# Results for crystals that contain magnesium: density and mean nearest-neighbour distance

Calculated density and mean nearest-neighbour distance for 12 crystals that contain magnesium are given in the table. The calculations used LDA as implemented in CP2K. The mean atomic mass is not a result of the calculations. It follows directly from the formula.

```
crystal             density (g/cm³)  mean atomic mass (u)  mean nearest-neighbour distance (Å)
CaMg2S3 (P-3m1)               2.723                    31                                 2.63
CaMgC2O6 (R-3)                2.958                    18                                 1.47
MgSc2C2 (P-6m2)               3.091                    28                                 2.16
Mg6ZnSn (P4/mmm)              3.299                    41                                 3.03
MgCuPI (Pmm2)                 4.112                    61                                 2.41
MgZnF4 (I4_1md)               4.180                    28                                 1.98
MgMn3Se4 (P-4m2)              4.494                    63                                 2.46
Mg2ZnO3 (P-3m1)               4.808                    27                                 2.10
CaMgSn2O6 (R3)                5.531                    40                                 2.05
MgHgSe2 (P-4m2)               5.889                    96                                 2.58
Mg3Hg3Te5Se (P3m1)            5.947                   116                                 2.74
MgPbSeS (P4/mmm)              6.244                    86                                 2.82
```

CaMg2S3 shows the lowest density (2.723 g/cm³), and MgPbSeS the highest (6.244 g/cm³). There is a general tendency for the density to be higher in crystals whose mean atomic mass is higher, with some departures. An exception is Mg6ZnSn: its mean atomic mass (41 u) is higher than that of Mg2ZnO3 (27 u), yet its density (3.299 g/cm³) is lower than that of Mg2ZnO3 (4.808 g/cm³). The density of Mg6ZnSn is lower than that of Mg2ZnO3 despite its heavier atoms, because those atoms take up more room: a volume per atom of 20.76 Å³ against 9.32 Å³. Density is the mean atomic mass divided by the volume per atom, and here the difference in volume outweighs the difference in mass. A comparison of MgCuPI with CaMgSn2O6 also runs against the trend. With 61 u against 40 u, MgCuPI has the higher mean atomic mass, but its density of 4.112 g/cm³ is lower than that of CaMgSn2O6, which is 5.531 g/cm³. Since density is the mean atomic mass divided by the volume per atom, MgCuPI can be less dense than CaMgSn2O6 while having heavier atoms. This is the case here because each atom of MgCuPI occupies more volume, 24.81 Å³ compared with 11.94 Å³. A mean density of 5.643 g/cm³ is found for the 4 crystals that contain selenium, compared with 3.838 g/cm³ for the remainder.